LDA calculations in SIESTA 5.4.2 gave the mean nearest-neighbour distance, density and formation energy listed here for 14 crystals that contain tungsten.

```
crystal	structure	mean nearest-neighbour distance (Å)	density (g/cm³)	formation energy (eV/atom)
BaCaW2O8	I-4	1.9147	6.60	-3.03
W3MoO12	Cm	1.7957	6.40	-2.47
NbWMo2O8	P1	2.0083	7.49	-2.46
WGeO4	P4/mmm	2.0824	9.32	-1.91
PtW2S6	P3m1	2.4013	8.13	-0.79
Nb2WMoSe8	Imm2	2.5601	7.41	-0.74
NbWMo2Se8	Pmm2	2.5392	7.65	-0.70
NbWTe2S2	P3m1	2.5387	7.84	-0.67
NbW2MoSe8	Pmm2	2.5386	8.26	-0.66
NbWTe2Se2	P3m1	2.6295	8.47	-0.44
Co5RuW2	Amm2	2.4748	13.88	-0.17
TaW4	C2/m	2.7133	19.34	-0.08
NbW3C4	Pm-3m	2.1759	13.95	-0.05
TaW14Mo	I-42m	2.5682	18.78	0.08
```

Formation energy and density mostly rise together: a higher formation energy usually means a higher density. Not all crystals follow this. NbWTe2S2 has a higher formation energy than WGeO4 (−0.67 eV/atom against −1.91 eV/atom) but a lower density (7.84 g/cm³ against 9.32 g/cm³). NbWMo2Se8 also deviates. Its formation energy of −0.70 eV/atom is higher than the −0.79 eV/atom of PtW2S6, but its density of 7.65 g/cm³ is lower than the 8.13 g/cm³ of PtW2S6. Averaged over the 4 crystals that contain oxygen, the density is 7.45 g/cm³. For the others it is 11.37 g/cm³. TaW4 has the highest density in the table, 19.34 g/cm³, and W3MoO12 the lowest density, 6.40 g/cm³.